**Data set on crystals of space group P-6m2: maximum atomic spin moment and density of states near the Fermi level**

In the table, 7 crystals of space group P-6m2 are listed together with their maximum atomic spin moment and density of states near the Fermi level, obtained from SCAN calculations performed in GPAW 26.7.0. These calculations start from structures relaxed with a different method, rev-vdW-DF2.

```
crystal	max. spin moment of an atom (μB)	DOS within 0.2 eV of the Fermi level (states/eV per atom)
ReWSe4	0.79	0.382
ReWS4	0.66	0.415
TaFeS4	2.13	0.441
FeBPN	3.10	0.447
FeSbTe2S2	2.20	0.571
NbFeTe2S2	2.44	0.623
TaFeTe2S2	2.46	0.789
```

Of the crystals listed, TaFeTe2S2 has the highest density of states near the Fermi level, 0.789 states/eV per atom, and ReWSe4 has the lowest density of states near the Fermi level, 0.382 states/eV per atom. A broad positive relation between maximum atomic spin moment and density of states near the Fermi level is observed: a larger maximum atomic spin moment mostly goes with a higher density of states near the Fermi level. This does not hold for FeBPN compared with NbFeTe2S2. With a larger maximum atomic spin moment, 3.10 μB versus 2.44 μB, FeBPN nonetheless has a lower density of states near the Fermi level, 0.447 states/eV per atom versus 0.623 states/eV per atom. For NbFeTe2S2 and TaFeTe2S2, the maximum atomic spin moments agree closely (2.44 μB and 2.46 μB), while the density of states near the Fermi level is 0.623 states/eV per atom for the first and 0.789 states/eV per atom for the second. For the subset of 3 crystals that contain tellurium, the average density of states near the Fermi level amounts to 0.661 states/eV per atom, whereas the other crystals average 0.421 states/eV per atom. No statement on the synthesis of these crystals is implied by the calculations, and a number of them are hypothetical.